Crystals of space group P3m1: Young's modulus, bulk modulus and mean nearest-neighbour distance

The Young's modulus, bulk modulus and mean nearest-neighbour distance of 10 crystals of space group P3m1 are shown below. They were computed with the chgnet package at the CHGNet 0.3.0 level.

```
crystal     Young's modulus (GPa)  bulk modulus (GPa)  mean nearest-neighbour distance (Å)
InAlSb2                         7                30.3                                 2.75
Cs2KScV2O8                     50                45.9                                 2.04
Al2BAs3                        34                63.3                                 2.29
Ga2BAs3                        44                79.1                                 2.28
ZnSnN2                         76                98.3                                 2.06
Mg5CoO6                        86               100.0                                 2.00
ZnGeN2                        111               115.1                                 1.89
ZnSiN2                        131               151.9                                 1.80
InAlN2                        152               163.0                                 1.97
ZrHfGeO6                      183               243.2                                 2.13
```

Crystals with a higher Young's modulus mostly have a higher bulk modulus as well. Cs2KScV2O8 goes against this tendency when set beside Al2BAs3. Its Young's modulus is higher (50 GPa against 34 GPa). Its bulk modulus is lower (45.9 GPa against 63.3 GPa).

The 4 crystals that contain nitrogen have a mean Young's modulus of 118 GPa. The others have a mean of 67 GPa. Among these crystals, the Young's modulus is highest for ZrHfGeO6 and lowest for InAlSb2. The values are 183 GPa and 7 GPa. Down the group, the Young's modulus falls at each step: ZnSiN2 131 GPa, ZnGeN2 111 GPa, ZnSnN2 76 GPa.